### Computed ionisation energy and band gap of films that contain gallium

What follows is a table of 14 films that contain gallium with their ionisation energy and band gap. None of the values is measured. All were calculated at the PBEsol level using GPAW.

| crystal | crystal structure | film | ionisation energy (eV) | band gap (eV) |
|---|---|---|---|---|
| Ga5InAs6(010) | Cm | 6.1 Å | 5.066 | 0.20 |
| Ga2CS(11-20) | R3m | 5.3 Å | 4.925 | 0.35 |
| AlGa2As3(11-20) | P3m1 | 8.0 Å | 5.133 | 0.97 |
| GaInS3(010) | Cc | 6.7 Å | 6.410 | 1.63 |
| AlGaS3(100) | C2/m | 15.1 Å | 6.321 | 0.95 |
| Ga4TeSe5(010) | – | 12 Å, Te at the surface | 5.168 | 1.11 |
| AlGa4InAs6(010) | Cm | 18.2 Å | 5.017 | 0.77 |
| AlGa2Sb2As(11-20) | P3m1 | 4.2 Å | 5.100 | 1.34 |
| AlGa5P6(010) | Cm | 17.3 Å | 5.353 | 1.00 |
| NaGaTe2(101) | I4/mcm | 15.5 Å | 4.888 | 0.67 |
| Sc2GaInO6(10-10) | P-3m1 | 11.7 Å | 5.496 | 2.01 |
| Al4GaSb5(010) | Imm2 | 10.9 Å | 4.789 | 0.45 |
| Ga2SeS2(010) | Cc | 6.6 Å | 5.885 | 1.92 |
| GaAlN2(11-20) | R3m | 9.4 Å | 5.782 | 2.11 |

On the whole, crystals with a larger band gap also have a higher ionisation energy, though the pattern is not without exceptions. One exception is AlGa2Sb2As(11-20) compared with AlGaS3(100). Although the band gap of AlGa2Sb2As(11-20) is larger, at 1.34 eV against 0.95 eV, its ionisation energy of 5.100 eV is lower than the 6.321 eV of AlGaS3(100). Of all the crystals listed, GaInS3(010) has the highest ionisation energy (6.410 eV) and Al4GaSb5(010) the lowest (4.789 eV).